## Crystals of space group C2/m compared by band gap and effective hole mass

The table below lists 8 crystals of space group C2/m with their band gap and effective hole mass, all calculated with LDA in Quantum ESPRESSO 7.5. The crystal structures used here had been relaxed beforehand with PBEsol.

| crystal | band gap (eV) | hole mass (mₑ) |
|---|---|---|
| Sc2AlN3 | 0.3 | 0.4 |
| Ca6As2PI3 | 1.4 | 0.6 |
| Li3AlGa2O6 | 4.5 | 1.6 |
| YSc2Al3N6 | 0.9 | 0.5 |
| Pb5Te4S | 0.4 | 0.1 |
| Li3Al2GaO6 | 5.2 | 1.3 |
| Ba2LaNbO6 | 3.1 | 1.5 |
| Ca6AsP2I3 | 1.4 | 0.6 |

The band gap is largest for Li3Al2GaO6 (5.2 eV) and smallest for Sc2AlN3 (0.3 eV). On the whole, the effective hole mass goes up with the band gap: where the band gap is larger, the effective hole mass is mostly larger too. For Pb5Te4S against Sc2AlN3 it works the other way: the larger band gap belongs to Pb5Te4S (0.4 eV against 0.3 eV), but the effective hole mass of Pb5Te4S is smaller (0.1 mₑ against 0.4 mₑ).